This table contains 15 crystals of space group I4/mcm that contain boron. For each, the density, formation energy and lattice parameter a were calculated with PET-OMat-S in UPET 0.3.1.

| crystal | density (g/cm³) | formation energy (eV/atom) | a (Å) |
|---|---|---|---|
| V5SiB2 | 5.6 | -0.69 | 5.78 |
| Ta5SiB2 | 14.0 | -0.67 | 6.25 |
| Ta2B | 15.0 | -0.53 | 5.78 |
| Mn5SiB2 | 6.8 | -0.46 | 5.57 |
| Mn2B | 7.6 | -0.43 | 5.06 |
| Nb2B | 7.8 | -0.42 | 5.79 |
| Mo5SiB2 | 8.7 | -0.41 | 6.04 |
| Cr5SiB2 | 6.4 | -0.40 | 5.59 |
| MnFe4SiB2 | 7.0 | -0.38 | 5.54 |
| Fe5SiB2 | 7.0 | -0.36 | 5.52 |
| CrFe4SiB2 | 6.9 | -0.33 | 5.56 |
| Ni2B | 8.1 | -0.28 | 4.96 |
| Fe5GeB2 | 7.7 | -0.24 | 5.55 |
| Pd2B | 10.3 | -0.09 | 5.39 |
| Fe5SnB2 | 7.6 | -0.09 | 5.51 |

Of all entries, Ta5SiB2 has the largest lattice parameter a (6.25 Å) and Ni2B the smallest lattice parameter a (4.96 Å). Ordering the crystals by formation energy shows that the lattice parameter a is generally smaller where the formation energy is higher. CrFe4SiB2 and Mn2B depart from this tendency. The formation energy of CrFe4SiB2 is higher (-0.33 eV/atom against -0.43 eV/atom), but its lattice parameter a is larger (5.56 Å against 5.06 Å). A further exception concerns Mo5SiB2 and Mn5SiB2: Mo5SiB2 has the higher formation energy (-0.41 eV/atom against -0.46 eV/atom), yet its lattice parameter a is larger (6.04 Å against 5.57 Å). The 8 crystals that contain silicon have a mean lattice parameter a of 5.73 Å, the others a mean of 5.43 Å. The series Fe5SiB2 5.52 Å, Fe5GeB2 5.55 Å, Fe5SnB2 5.51 Å varies a single element down its group. The lattice parameter a rises at some steps and falls at others.